This screening covered 8 crystals of three elements. Their product of resistivity and mean free path and elastic constant C13 were computed with PBEsol in VASP and are collected in the table.

| crystal | structure | resistivity × mean free path (×10⁻¹⁶ Ω m²) | C13 (GPa) |
|---|---|---|---|
| TiTaN | P3m1 | 22.687 | 137 |
| ZrRu2Si2 | I4/mmm | 13.082 | 151 |
| YZrN2 | R-3m | 11.665 | 126 |
| ZnNiCu2 | P4/mmm | 11.374 | 139 |
| ZrFe2Si2 | I4/mmm | 11.248 | 156 |
| GaAg2Au | P-6m2 | 11.166 | 93 |
| AlGa2Co2 | P-3m1 | 8.254 | 79 |
| Ti2MoN3 | I4/mmm | 5.663 | 141 |

We see no consistent pattern linking product of resistivity and mean free path to elastic constant C13 among these crystals. Averaged over the 3 crystals that contain zirconium, the elastic constant C13 is 144 GPa. For the remaining crystals the mean is 118 GPa.